**Summary: lattice parameter a and transverse speed of sound of crystals of space group Pa-3 that contain tellurium**

For 8 crystals of space group Pa-3 that contain tellurium I computed the lattice parameter a and transverse speed of sound with PBEsol in VASP 6.6.1. The table gives the results.

\begin{tabular}{lrr}
\hline
crystal & a (Å) & transverse speed of sound (km/s) \\
\hline
RhTe2 & 6.429 & 2.53 \\
NiTe2 & 6.311 & 2.22 \\
FeTe2 & 6.178 & 3.20 \\
OsTe2 & 6.394 & 2.91 \\
CdTe2 & 7.121 & 1.49 \\
PtTe2 & 6.590 & 1.69 \\
PdTe2 & 6.576 & 1.83 \\
MgTe2 & 7.000 & 2.08 \\
\hline
\end{tabular}

Of all entries, FeTe2 shows the highest transverse speed of sound, at 3.20 km/s, while the lowest transverse speed of sound belongs to CdTe2, at 1.49 km/s. As a tendency, the crystals whose lattice parameter a is larger have a lower transverse speed of sound.

Compared with NiTe2, RhTe2 has a larger lattice parameter a (6.429 Å against 6.311 Å) and still a transverse speed of sound that is higher (2.53 km/s against 2.22 km/s). In the series NiTe2 2.22 km/s, PdTe2 1.83 km/s, PtTe2 1.69 km/s, where one element moves down a group, the transverse speed of sound falls at each step.